**Selected point defects in crystals that contain palladium and their calculated maximum atomic spin moment, maximum shift of a host atom, outward shift of the neighbours and density of states near the Fermi level**

This table gives calculated values of the maximum atomic spin moment, maximum shift of a host atom, outward shift of the neighbours and density of states near the Fermi level for 8 point defects in crystals that contain palladium. The calculations used PBEsol and were carried out in the unnamed plane-wave code.

<table>
<tr><th>crystal</th><th>crystal structure</th><th>defect</th><th>max. spin moment of an atom (μB)</th><th>max. shift of a host atom (Å)</th><th>mean outward shift of neighbours (Å)</th><th>DOS within 0.4 eV of the Fermi level (states/eV per atom)</th></tr>
<tr><td>NiPd</td><td>C2/m</td><td>Pd-on-Ni antisite (next to 5 Ni and 7 Pd), cell of 24 atoms</td><td>0.828</td><td>0.10</td><td>0.0</td><td>1.43</td></tr>
<tr><td>Fe2CoNi4Pd</td><td>Pmmm</td><td>Ni-on-Fe antisite, cell of 32 atoms</td><td>2.834</td><td>0.02</td><td>0.0</td><td>0.91</td></tr>
<tr><td>MnPd2</td><td>Pnma</td><td>Mn-on-Pd antisite (site 1 of 2), cell of 24 atoms</td><td>3.732</td><td>0.11</td><td>0.0</td><td>0.54</td></tr>
<tr><td>Mn2PdIr</td><td>C2/m</td><td>Mn vacancy, cell of 31 atoms</td><td>3.194</td><td>0.06</td><td>0.0</td><td>0.96</td></tr>
<tr><td>FePd3</td><td>Cu3Au type</td><td>Fe-on-Pd antisite, cell of 32 atoms</td><td>3.260</td><td>0.05</td><td>0.0</td><td>0.94</td></tr>
<tr><td>MnFe2Ni6Pd3</td><td>Pm</td><td>Fe-on-Pd antisite (next to 2 Fe, 2 Mn, 6 Ni and 2 Pd), cell of 24 atoms</td><td>3.375</td><td>0.06</td><td>0.0</td><td>0.80</td></tr>
<tr><td>Fe4CoNi2Pd</td><td>Amm2</td><td>Fe-on-Pd antisite, cell of 32 atoms</td><td>2.665</td><td>0.10</td><td>0.0</td><td>1.08</td></tr>
<tr><td>LiMnPd2</td><td>Heusler</td><td>Pd vacancy, cell of 31 atoms</td><td>3.868</td><td>0.10</td><td>-0.1</td><td>0.35</td></tr>
</table>

As a rule, though with some deviations, the crystals whose maximum atomic spin moment is larger are those whose density of states near the Fermi level is lower. One deviation concerns the Mn vacancy in Mn2PdIr and the Ni-on-Fe antisite in Fe2CoNi4Pd. The maximum atomic spin moment is larger for the Mn vacancy in Mn2PdIr, at 3.194 μB against 2.834 μB, but the density of states near the Fermi level of the Mn vacancy in Mn2PdIr, 0.96 states/eV per atom, is higher than that of the Ni-on-Fe antisite in Fe2CoNi4Pd, 0.91 states/eV per atom. The largest maximum atomic spin moment in the table belongs to the Pd vacancy in LiMnPd2, with 3.868 μB. The smallest maximum atomic spin moment is that of the Pd-on-Ni antisite in NiPd, with 0.828 μB. Taken as a group, the 4 crystals that contain manganese reach a mean maximum atomic spin moment of 3.542 μB. The mean for the rest of the table is 2.397 μB.